Listed below are the effective electron mass, formation energy and band gap of 10 crystals of space group I-42m. The values were calculated with CP2K at the PBE level.

```json
[
  {"crystal": "TiZnCu2Se4", "electron mass (mₑ)": 1.1, "formation energy (eV/atom)": -0.61, "band gap (eV)": 0.4},
  {"crystal": "GaCd2CuS4", "electron mass (mₑ)": 0.1, "formation energy (eV/atom)": -0.62, "band gap (eV)": 0.4},
  {"crystal": "SrSn2PbO6", "electron mass (mₑ)": 0.4, "formation energy (eV/atom)": -1.66, "band gap (eV)": 1.1},
  {"crystal": "ScAlIn2N4", "electron mass (mₑ)": 0.2, "formation energy (eV/atom)": -0.66, "band gap (eV)": 1.6},
  {"crystal": "SrCaSn2O6", "electron mass (mₑ)": 0.3, "formation energy (eV/atom)": -2.06, "band gap (eV)": 1.7},
  {"crystal": "KLaTi2O6", "electron mass (mₑ)": 1.0, "formation energy (eV/atom)": -2.98, "band gap (eV)": 1.8},
  {"crystal": "LaAl2BiO6", "electron mass (mₑ)": 0.3, "formation energy (eV/atom)": -2.58, "band gap (eV)": 2.4},
  {"crystal": "LaScAl2O6", "electron mass (mₑ)": 1.2, "formation energy (eV/atom)": -3.14, "band gap (eV)": 3.0},
  {"crystal": "LuYGa2O6", "electron mass (mₑ)": 0.5, "formation energy (eV/atom)": -2.51, "band gap (eV)": 3.7},
  {"crystal": "LaLuAl2O6", "electron mass (mₑ)": 0.7, "formation energy (eV/atom)": -3.20, "band gap (eV)": 3.8}
]
```

The 7 crystals that contain oxygen show a mean band gap of 2.5 eV, compared with 0.8 eV for the remaining ones. Crystals with a higher formation energy tend to show a smaller band gap. This tendency is not followed by LuYGa2O6 and KLaTi2O6. Although the formation energy of LuYGa2O6 is higher (-2.51 eV/atom against -2.98 eV/atom), its band gap of 3.7 eV is larger than the 1.8 eV of KLaTi2O6.

Band gaps obtained with PBE are usually smaller than measured ones.